Here are 6 crystals of space group C2 with their minimum optical phonon frequency, formation energy and Debye temperature. The values were calculated with SevenNet-0, using SevenNet.

```
crystal	min. optical phonon at Γ (cm⁻¹)	formation energy (eV/atom)	elastic Debye temperature (K)
CoCu	104	0.14	342.50
SnC2O6	98	-1.11	374.06
Si3Sn3N8	91	-0.34	504.80
Si3Ge2SnN8	116	-0.44	646.66
Li2Ga2TeO3	38	-1.57	261.55
Si3Ge3N8	170	-0.56	749.87
```

The minimum optical phonon frequency and the Debye temperature mostly move together in this table, with a higher minimum optical phonon frequency usually meaning a higher Debye temperature. An example that does not fit is CoCu, whose minimum optical phonon frequency of 104 cm⁻¹ is higher than the 91 cm⁻¹ of Si3Sn3N8, while its Debye temperature, at 342.50 K, is lower than the 504.80 K of Si3Sn3N8. Si3Ge3N8 has the highest minimum optical phonon frequency in the table, at 170 cm⁻¹. The lowest minimum optical phonon frequency belongs to Li2Ga2TeO3, at 38 cm⁻¹. If you separate out the 3 crystals that contain silicon, their mean minimum optical phonon frequency is 126 cm⁻¹, compared with 80 cm⁻¹ for the rest.